## Table of change in volume per atom and density of states near the Fermi level for point defects in crystals that contain sulfur

The table lists change in volume per atom and density of states near the Fermi level for 6 point defects in crystals that contain sulfur, calculated with r2SCAN+D3(BJ)-ATM in the unnamed code.

```
crystal,crystal structure,defect,change in volume (%),DOS within 0.4 eV of the Fermi level (states/eV per atom)
CuAsS,Pnma,"N-doped, cell of 24 atoms",-3.674,0.181
Re3SnTe4S4,R3m,"Bi-doped, cell of 48 atoms",0.591,0.401
NbS2,CdI2 type,5.56% Se,0.979,0.477
NbMoSe2S2,P-6m2,5.56% Bi,1.141,0.381
TaWMoS6,P3m1,"Te-doped, cell of 36 atoms",2.329,0.239
TaMoTeS3,P3m1,"In-doped, cell of 24 atoms",2.645,0.194
```

Change in volume per atom spans from -3.674 % for N-doped CuAsS to 2.645 % for In-doped TaMoTeS3. Density of states near the Fermi level and change in volume per atom are not clearly related here. For the 3 crystals that contain molybdenum, mean change in volume per atom is 2.038 %. For all others it is -0.701 %.